Elastic constant C12 and Debye temperature of crystals that contain oxygen

In this table, 8 crystals that contain oxygen appear with their elastic constant C12 and Debye temperature. None of the numbers were measured. All were calculated with SevenNet-0 in SevenNet 0.13.0.

| crystal | structure | C12 (GPa) | elastic Debye temperature (K) |
|---|---|---|---|
| ZrO2 | P4_2/nmc | 202 | 384.9 |
| V3AlO6 | R3 | 175 | 471.5 |
| AlGa3O6 | R3 | 167 | 605.9 |
| Y2AlInO6 | R3 | 135 | 477.7 |
| Sc2SnPbO6 | R3 | 115 | 403.0 |
| MgBeO2 | P3m1 | 107 | 660.2 |
| KNaSb2O6 | R3 | 67 | 327.7 |
| SrCaCo2O4 | I4/mmm | 61 | 399.2 |

- The highest elastic constant C12 in the table belongs to ZrO2, at 202 GPa, and the lowest to SrCaCo2O4, at 61 GPa.
- No clear connection between elastic constant C12 and Debye temperature can be seen in these data.
- Of the entries, 3 contain aluminium. Their mean elastic constant C12 is 159 GPa, while the remaining crystals average 110 GPa.